# Results for films with (110) faces: electron affinity, ionisation energy and minimum direct gap

The values below are electron affinity, ionisation energy and minimum direct gap of 6 films with (110) faces, computed with PBE+D3 as implemented in GPAW. A prior relaxation with r2SCAN provided the crystal structures for these calculations.

```
crystal       crystal structure    film  electron affinity (eV)  ionisation energy (eV)  minimum direct gap (eV)
SiGeO4(110)              C222_1  14.9 Å                   3.872                   8.181                     4.36
SiO2(110)                rutile   5.9 Å                   3.747                   7.953                     4.21
AlN(110)            zinc blende  15.5 Å                   2.797                   5.604                     2.95
AgGaS2(110)               I-42d   6.1 Å                   3.963                   5.962                     2.05
MgSnAs2(110)              I-42d   8.6 Å                   4.248                   5.135                     1.08
InAs(110)           zinc blende  10.7 Å                   4.040                   4.750                     0.71
```

In this table, the minimum direct gap tends to fall as the electron affinity rises. Compare SiGeO4(110) and AlN(110): the electron affinity is 3.872 eV for SiGeO4(110) and 2.797 eV for AlN(110), yet the minimum direct gap of SiGeO4(110), 4.36 eV, is larger than that of AlN(110), 2.95 eV. Of all entries, MgSnAs2(110) has the largest electron affinity, 4.248 eV, and AlN(110) the smallest, 2.797 eV.